**Point defects in crystals that contain nitrogen: substitution energy, distance to the site's neighbours and density of states near the Fermi level**

The table covers 13 point defects in crystals that contain nitrogen. Their substitution energy, distance to the site's neighbours and density of states near the Fermi level were not measured but calculated, using PBEsol as implemented in VASP.

```
crystal   crystal structure                      defect  substitution energy (eV)  mean distance to neighbours (Å)  DOS within 0.4 eV of the Fermi level (states/eV per atom)
Cu2NF                 P-4m2   O-doped, cell of 32 atoms                    −2.219                            1.913                                                      0.397
B3AsN2                 P3m1   S-doped, cell of 24 atoms                    −1.298                            1.983                                                      0.131
TaMoN2                P-3m1   W-doped, cell of 36 atoms                     0.385                            2.169                                                      0.360
TiTaCN                  R3m   B-doped, cell of 28 atoms                     0.567                            2.179                                                      0.323
TiN               rock salt  Lu-doped, cell of 32 atoms                     0.794                            2.195                                                      0.385
HfTi3N4                R-3m  Zr-doped, cell of 32 atoms                     0.206                            2.198                                                      0.383
YSc2N3                P-3m1  Hf-doped, cell of 24 atoms                    −0.808                            2.232                                                      0.088
TaNb3N4                  Cm   O-doped, cell of 24 atoms                    −0.868                            2.235                                                      0.130
ZrHfN2                 R-3m  Mo-doped, cell of 28 atoms                     3.088                            2.288                                                      0.334
HfTi3C3N                R3m  Na-doped, cell of 32 atoms                     5.364                            2.302                                                      0.188
HfMoN2                P-6m2  Na-doped, cell of 36 atoms                     1.166                            2.307                                                      0.508
Hf3InN4               Pm-3m  Sn-doped, cell of 32 atoms                     0.915                            2.325                                                      0.283
WMoN2                  Pmm2  Sb-doped, cell of 32 atoms                     3.175                            2.368                                                      0.479
```

In most pairs of crystals, the one with the higher substitution energy also had the larger distance to the site's neighbours. An example that did not follow was B-doped TiTaCN against O-doped TaNb3N4. The substitution energy was 0.567 eV for B-doped TiTaCN and −0.868 eV for O-doped TaNb3N4, yet the distance to the site's neighbours of B-doped TiTaCN (2.179 Å) was smaller than that of O-doped TaNb3N4 (2.235 Å).

Likewise, W-doped TaMoN2 had a higher substitution energy than Hf-doped YSc2N3, 0.385 eV compared with −0.808 eV. Its distance to the site's neighbours, at 2.169 Å, was nevertheless smaller than the 2.232 Å recorded for Hf-doped YSc2N3. The substitution energy ranged from −2.219 eV for O-doped Cu2NF to 5.364 eV for Na-doped HfTi3C3N. Averaged over the 5 crystals that contain hafnium, the substitution energy was 2.148 eV. For the remaining crystals the mean was −0.034 eV.

All defects were treated as neutral. Their energies refer to atoms exchanged with the pure elements.